We computed minimum optical phonon frequency, formation energy and maximum zone-centre phonon frequency without LO shift with PET-MAD-S 1.6 in UPET for 6 crystals of three elements, and the table gives the results. The mean atomic mass column is not a result of the calculations but follows from the formula.

```
crystal   structure  min. optical phonon at Γ (cm⁻¹)  formation energy (eV/atom)  max. phonon at Γ, no LO shift (cm⁻¹)  mean atomic mass (u)
Pt2SiPb      Pmc2_1                             42.7                     −0.4005                                356.86                156.36
BaCa2F6        Immm                            110.4                     −4.1981                                367.26                 36.83
Al6GaAs7        R3m                             38.2                     −0.5913                                386.81                 54.00
Mg5Cd3S8      P-42m                             55.7                     −1.3599                                394.48                 44.70
RuWN2          P3m1                            −96.3                      0.0697                                669.91                 78.23
Si5GeN8         I-4                            222.4                     −1.0304                                949.22                 23.22
```

For the formation energy, the extremes are RuWN2 (0.0697 eV/atom) and BaCa2F6 (−4.1981 eV/atom). As a rule, crystals with a higher formation energy here have a lower minimum optical phonon frequency, though not every pair follows it. The tendency does not hold for Pt2SiPb compared with Al6GaAs7. Although the formation energy of Pt2SiPb is higher, at −0.4005 eV/atom against −0.5913 eV/atom, its minimum optical phonon frequency of 42.7 cm⁻¹ is higher than the 38.2 cm⁻¹ of Al6GaAs7. Whenever you see a negative value among the phonon frequencies here, read it as an imaginary frequency. That is the sign that the structure is unstable in this form.